# Calculated estimated Vickers hardness, maximum zone-centre phonon frequency without LO shift and longitudinal speed of sound for crystals that contain aluminium

The table lists the estimated Vickers hardness, maximum zone-centre phonon frequency without LO shift and longitudinal speed of sound of 12 crystals that contain aluminium, calculated with PET-OMat-S in UPET 0.3.1.

```
crystal	structure	estimated Vickers hardness (GPa)	max. phonon at Γ, no LO shift (cm⁻¹)	longitudinal speed of sound (km/s)
AlIn4Sb2P3	R3m	3.6	320.52	4.13
AlGaSbAs	Pmm2	5.0	329.90	4.63
AlIn2As2P	Cm	4.7	395.88	4.63
AlGa5As6	R3	5.8	336.78	4.81
Al4GaSb2As3	R3m	4.9	356.62	4.92
AlGa2As3	R3	5.9	342.41	4.98
Al2Ga3InP6	P-4m2	6.8	451.45	6.12
InAlN2	P3m1	11.1	693.90	6.80
AlGaBP3	P3m1	8.7	701.13	7.40
AlB3P4	Amm2	13.4	726.93	9.43
Al6PN5	Cm	13.6	769.64	9.51
AlN	wurtzite	18.6	707.86	10.51
```

Where the longitudinal speed of sound is higher, the maximum zone-centre phonon frequency without LO shift is mostly higher as well. Compare AlGa2As3 and AlIn2As2P: the longitudinal speed of sound is 4.98 km/s against 4.63 km/s, the maximum zone-centre phonon frequency without LO shift 342.41 cm⁻¹ against 395.88 cm⁻¹, so AlGa2As3 combines a higher longitudinal speed of sound with a maximum zone-centre phonon frequency without LO shift that is lower. The highest maximum zone-centre phonon frequency without LO shift belongs to Al6PN5, the lowest to AlIn4Sb2P3.